The values below are band gaps of 11 crystals of space group Fm-3m, computed with GLLB-SC as implemented in GPAW. The crystal structures were relaxed beforehand with a different method, r2SCAN. The mean atomic mass requires no calculation beyond the formula itself.

| crystal | band gap (eV) | mean atomic mass (u) |
|---|---|---|
| K3InF6 | 9.9 | 34.61 |
| Cs2KAsI6 | 3.7 | 114.12 |
| Na3InF6 | 9.8 | 29.78 |
| Cs2KScI6 | 4.3 | 111.13 |
| Rb2PtI6 | 0.9 | 125.27 |
| K3ScCl6 | 7.1 | 37.50 |
| K2GeF6 | 10.9 | 29.42 |
| K2SnBr6 | 2.7 | 75.15 |
| Li3InF6 | 9.7 | 24.96 |
| Cs2YAgCl6 | 6.5 | 67.53 |
| Rb2TeI6 | 2.3 | 117.77 |

Crystals with a larger band gap mostly have a lower mean atomic mass, though not without exception. K3InF6 has a larger band gap than Li3InF6 (9.9 eV against 9.7 eV), yet its mean atomic mass is higher: 34.61 u against 24.96 u. The series Li3InF6 9.7 eV, Na3InF6 9.8 eV, K3InF6 9.9 eV changes only one element, down its group, and the band gap increases each time.